This table lists the maximum atomic spin moment and density of states near the Fermi level of 6 point defects in crystals that contain tellurium. All values were calculated with r2SCAN+rVV10 in the unnamed code.

```json
[
  {"crystal": "VWTe2Se2", "crystal structure": "P-6m2", "defect": "Sb-doped, cell of 24 atoms", "max. spin moment of an atom (μB)": 1.114, "DOS within 0.4 eV of the Fermi level (states/eV per atom)": 0.3},
  {"crystal": "V2Mo2Te7Se", "crystal structure": "P3m1", "defect": "25% Fe", "max. spin moment of an atom (μB)": 2.556, "DOS within 0.4 eV of the Fermi level (states/eV per atom)": 0.3},
  {"crystal": "Ge2Sb2Te5", "crystal structure": "P-3m1", "defect": "Ti-doped, cell of 36 atoms", "max. spin moment of an atom (μB)": 1.352, "DOS within 0.4 eV of the Fermi level (states/eV per atom)": 0.3},
  {"crystal": "VReMo2Te8", "crystal structure": "Pmm2", "defect": "12.5% Br", "max. spin moment of an atom (μB)": 1.230, "DOS within 0.4 eV of the Fermi level (states/eV per atom)": 0.3},
  {"crystal": "MnGe2Te4", "crystal structure": "R-3m", "defect": "Sn-doped, cell of 28 atoms", "max. spin moment of an atom (μB)": 4.037, "DOS within 0.4 eV of the Fermi level (states/eV per atom)": 0.4},
  {"crystal": "FeTe", "crystal structure": "P4/nmm", "defect": "Fe-on-Te antisite, cell of 32 atoms", "max. spin moment of an atom (μB)": 3.244, "DOS within 0.4 eV of the Fermi level (states/eV per atom)": 0.7}
]
```

Sn-doped MnGe2Te4 has the largest maximum atomic spin moment in the table, at 4.037 μB. The smallest maximum atomic spin moment belongs to Sb-doped VWTe2Se2, at 1.114 μB. As a rule, the maximum atomic spin moment is larger where the density of states near the Fermi level is higher. This is a tendency, not a strict law. Compare the Fe-on-Te antisite in FeTe with Sn-doped MnGe2Te4. Although the Fe-on-Te antisite in FeTe has the higher density of states near the Fermi level (0.7 states/eV per atom, against 0.4 states/eV per atom), its maximum atomic spin moment of 3.244 μB is smaller than the 4.037 μB of Sn-doped MnGe2Te4. If you separate the 3 crystals that contain vanadium from the others, their mean maximum atomic spin moment is 1.633 μB, against 2.878 μB for the remainder.